**Calculated surface energy and mean nearest-neighbour distance for films with (010) faces**

The table lists the surface energy and mean nearest-neighbour distance of 11 films with (010) faces, calculated with PET-OMat-S in UPET.

| crystal | crystal structure | film | surface energy (J/m²) | mean nearest-neighbour distance (Å) |
|---|---|---|---|---|
| ScAlN2(010) | Pna2_1 | 10.3 Å | 1.7 | 1.91 |
| AlGa2AsP2(010) | Imm2 | 7.8 Å | 0.7 | 2.38 |
| TiSi2(010) | Fddd | 10.2 Å | 1.9 | 2.53 |
| Ta2WMoSi8(010) | Cmm2 | 12.0 Å | 2.0 | 2.57 |
| Al3Cu(010) | R-3m | 8.4 Å | 1.0 | 2.57 |
| AlIn4As5(010) | Cm | 6.5 Å | 0.5 | 2.59 |
| SrAl2Ga2(010) | C2/m | 6.6 Å | 0.7 | 2.78 |
| Hf4ZnSn(010) | C2/m | 5.4 Å | 1.7 | 2.93 |
| BiSb(010) | P2_1/m | 8.9 Å | 0.3 | 2.95 |
| InAg2Sn(010) | P2_1/m | 4.9 Å | 0.4 | 2.96 |
| InAgSn(010) | Cm | 6.4 Å | 0.4 | 2.99 |

- The largest mean nearest-neighbour distance belongs to InAgSn(010), at 2.99 Å, while ScAlN2(010) has the smallest, at 1.91 Å.
- Crystals with a larger mean nearest-neighbour distance mostly have a lower surface energy.
- An exception is Hf4ZnSn(010), whose mean nearest-neighbour distance of 2.93 Å is larger than that of AlGa2AsP2(010) (2.38 Å), while its surface energy, 1.7 J/m², is higher than that of AlGa2AsP2(010), 0.7 J/m².
- Although TiSi2(010) and Al3Cu(010) are close in mean nearest-neighbour distance (2.53 Å against 2.57 Å), their surface energies are clearly apart: 1.9 J/m² for TiSi2(010) and 1.0 J/m² for Al3Cu(010).